The table below lists the change in volume per atom and distance to the site's neighbours of 10 gallium-doped crystals that contain nitrogen, all calculated with PBE in the unnamed plane-wave code.

| crystal | crystal structure | defect | change in volume (%) | mean distance to neighbours (Å) |
|---|---|---|---|---|
| SiGeSnN4 | P2_1/m | Ga-doped, cell of 28 atoms | -1.88 | 1.94 |
| ScInN2 | R-3m | Ga-doped, cell of 32 atoms | -1.54 | 2.24 |
| Sc6In2CN | Fm-3m | Ga-doped, cell of 40 atoms | -0.66 | 3.15 |
| Al2PN | R3m | Ga-doped, cell of 52 atoms | 0.09 | 2.01 |
| Zn2GeSnN4 | Pc | Ga-doped, cell of 32 atoms | 0.24 | 1.96 |
| Si3Ge3N8 | Imm2 | Ga-doped, cell of 28 atoms | 0.46 | 2.03 |
| Ti3Si3N8 | P-6 | Ga-doped, cell of 42 atoms | 1.60 | 1.94 |
| HfSi5N8 | Pm | Ga-doped, cell of 42 atoms | 1.70 | 1.90 |
| ZnSiN2 | Pna2_1 | Ga-doped, cell of 32 atoms | 1.79 | 1.93 |
| HfSiN2O | P2_1 | Ga-doped, cell of 30 atoms | 2.52 | 1.91 |

For distance to the site's neighbours, Ga-doped Sc6In2CN sits at the upper end of the table with 3.15 Å and Ga-doped HfSi5N8 at the lower end with 1.90 Å. A larger distance to the site's neighbours tends to go with a smaller change in volume per atom in this table. One pair that breaks the pattern is Ga-doped Si3Ge3N8 and Ga-doped SiGeSnN4. Although Ga-doped Si3Ge3N8 has a larger distance to the site's neighbours (2.03 Å, compared with 1.94 Å for Ga-doped SiGeSnN4), its change in volume per atom is larger (0.46 %, compared with -1.88 %).